Calculated surface energy, mean nearest-neighbour distance and band gap for films that contain nitrogen

This table covers 18 films that contain nitrogen. It gives their surface energy, mean nearest-neighbour distance and band gap, calculated with r2SCAN. The program was VASP 6.6.1.

| crystal | crystal structure | film | surface energy (J/m²) | mean nearest-neighbour distance (Å) | band gap (eV) |
|---|---|---|---|---|---|
| GaBN2(11-20) | P3m1 | 7.2 Å | 0.69 | 1.6033 | 2.40 |
| Nb2VCN2(110) | I4/mmm | 6.5 Å | 1.52 | 2.0714 | 0.00 |
| MgSiN2(11-20) | R-3m | 5.7 Å | 1.89 | 1.8308 | 2.73 |
| ZrHf4N5(010) | Immm | 9.0 Å | 1.72 | 2.1803 | 0.00 |
| HfTiN(010) | Cmmm | 3.7 Å | 2.71 | 2.0947 | 0.00 |
| CuSi2N3(110) | Cmc2_1 | 14.2 Å | 1.67 | 1.7411 | 2.34 |
| LiSi2N3(110) | Cmc2_1 | 13.8 Å | 1.88 | 1.7452 | 4.23 |
| TaNbCN(11-20) | P3m1 | 9.0 Å | 3.07 | 2.1225 | 0.00 |
| Ta2CN(11-20) | P3m1 | 6.5 Å | 1.60 | 2.0010 | 0.00 |
| GaInAsN(11-20) | P3m1 | 7.5 Å | 0.57 | 2.0732 | 0.83 |
| ScAlN2(010) | Cm | 10.1 Å | 1.80 | 1.9007 | 2.89 |
| Ga2AsN(11-20) | P3m1 | 5.4 Å | 0.41 | 2.0337 | 0.84 |
| InN(001) | rock salt | 4.7 Å | 0.98 | 2.3042 | 0.00 |
| TiVCN(110) | P4/mmm | 4.1 Å | 1.55 | 2.0014 | 0.00 |
| CsCSN(100) | Pnma | 4.0 Å | 0.12 | 1.7694 | 4.95 |
| Nb2Cr2CN(110) | P4mm | 8.6 Å | 2.01 | 2.0428 | 0.00 |
| AlN(10-10) | P6_3/mmc | 11.4 Å | 2.09 | 1.8836 | 2.36 |
| YScInN3(110) | I4mm | 7.0 Å | 1.03 | 2.2551 | 1.19 |

In most cases a larger band gap goes with a smaller mean nearest-neighbour distance. This is a tendency, not a law. Compare YScInN3(110) and Ta2CN(11-20). The band gap of YScInN3(110) is larger: 1.19 eV against 0.00 eV. But its mean nearest-neighbour distance is larger: 2.2551 Å against 2.0010 Å. Of the crystals listed, 3 contain silicon. Mean band gap: 3.10 eV. Mean for the remainder: 1.03 eV.